## Calculated density and lattice parameter a of crystals with the half-Heusler structure

Below we give the density and lattice parameter a for 8 crystals with the half-Heusler structure, as calculated with PBE in CP2K. We obtain the mean atomic mass from the chemical formula, not from the calculations.

```
crystal  density (g/cm³)  a (Å)  mean atomic mass (u)
HfRhSb              10.1   6.43                 134.4
MnPtSb              10.0   6.28                 123.9
MnPdSb               7.6   6.27                  94.4
NbFeSb               8.4   5.99                  90.2
MnNiSb               7.4   5.95                  78.5
RuWSi               10.5   5.82                 104.3
AlCuRu               6.9   5.69                  63.9
MoSO                 5.7   5.53                  48.0
```

A larger lattice parameter a mostly goes with a higher mean atomic mass in this set. The trend does not hold for NbFeSb and RuWSi. Although the lattice parameter a of NbFeSb is larger (5.99 Å against 5.82 Å), its mean atomic mass is lower (90.2 u against 104.3 u). The largest lattice parameter a belongs to HfRhSb (6.43 Å) and the smallest lattice parameter a to MoSO (5.53 Å).